## Computed Young's modulus, formation energy, maximum zone-centre phonon frequency without LO shift and Debye temperature of selected crystals of space group Amm2

Listed here are the Young's modulus, formation energy, maximum zone-centre phonon frequency without LO shift and Debye temperature of 10 crystals of space group Amm2, as obtained from PET-OMat-S calculations run in UPET.

| crystal | Young's modulus (GPa) | formation energy (eV/atom) | max. phonon at Γ, no LO shift (cm⁻¹) | elastic Debye temperature (K) |
|---|---|---|---|---|
| CuAuPd4Sn2 | 65 | -0.36 | 179.3 | 186.2 |
| ZrNbIr2 | 199 | -0.67 | 198.5 | 302.0 |
| NiCu2Sn | 127 | -0.06 | 230.0 | 315.7 |
| Al8As5P3 | 105 | -0.53 | 414.7 | 426.4 |
| Al3NiCuRh | 167 | -0.65 | 336.4 | 442.1 |
| Si7Sn | 123 | 0.08 | 482.4 | 483.2 |
| Co5RhMo2 | 304 | -0.08 | 283.7 | 494.5 |
| Ti3VW2N6 | 404 | -1.10 | 668.2 | 643.9 |
| Ta2Cr3CN4 | 486 | -0.62 | 724.6 | 682.3 |
| FeCo2NiB4 | 351 | -0.33 | 713.8 | 721.7 |

In most cases, the crystals with a higher maximum zone-centre phonon frequency without LO shift are also those with a higher Debye temperature. The tendency does not hold for Al8As5P3 and Co5RhMo2. With 414.7 cm⁻¹ against 283.7 cm⁻¹, Al8As5P3 has the higher maximum zone-centre phonon frequency without LO shift, but with 426.4 K against 494.5 K, its Debye temperature is lower.

The mean maximum zone-centre phonon frequency without LO shift is 248.6 cm⁻¹ for the 3 crystals that contain copper and 498.0 cm⁻¹ for all others. No crystal in the table exceeds the maximum zone-centre phonon frequency without LO shift of Ta2Cr3CN4, which is 724.6 cm⁻¹, and none falls below that of CuAuPd4Sn2, which is 179.3 cm⁻¹.